### Young's modulus, bulk modulus, maximum zone-centre phonon frequency without LO shift and Debye temperature for a set of crystals of two elements

For 11 crystals of two elements, the Young's modulus, bulk modulus, maximum zone-centre phonon frequency without LO shift and Debye temperature were calculated with MACE-MPA-0 using MACE 0.3.16, and the results are collected in the table below.

| crystal | Young's modulus (GPa) | bulk modulus (GPa) | max. phonon at Γ, no LO shift (cm⁻¹) | elastic Debye temperature (K) |
|---|---|---|---|---|
| In4Ag3 (I4/mmm) | 17 | 42 | 129.18 | 100.5 |
| Cd3As2 (Ia-3) | 33 | 44 | 184.79 | 158.3 |
| LiPd (CsCl type) | 80 | 61 | 350.53 | 294.4 |
| LaGe3 (Cu3Au type) | 88 | 73 | 171.00 | 266.9 |
| In2Ru (Fddd) | 100 | 112 | 175.95 | 245.2 |
| CuRh (Pmma) | 164 | 163 | 226.00 | 342.6 |
| MnW (CsCl type) | 199 | 233 | 134.12 | 313.8 |
| CuRu (P3m1) | 219 | 201 | 236.38 | 399.0 |
| CoNi3 (Cmmm) | 273 | 218 | 283.39 | 514.9 |
| AlRu (CsCl type) | 299 | 190 | 287.13 | 543.3 |
| MnRu3 (Pmmm) | 379 | 249 | 173.97 | 516.1 |

The bulk modulus ranges from 42 GPa for In4Ag3 to 249 GPa for MnRu3. In most cases, a higher bulk modulus is accompanied by a higher Young's modulus. Compared with AlRu, MnW has the higher bulk modulus (233 GPa against 190 GPa) and nevertheless the lower Young's modulus (199 GPa against 299 GPa), contrary to the tendency. Separating the 4 crystals that contain ruthenium from the remainder gives mean values of the bulk modulus of 188 GPa and 119 GPa, respectively.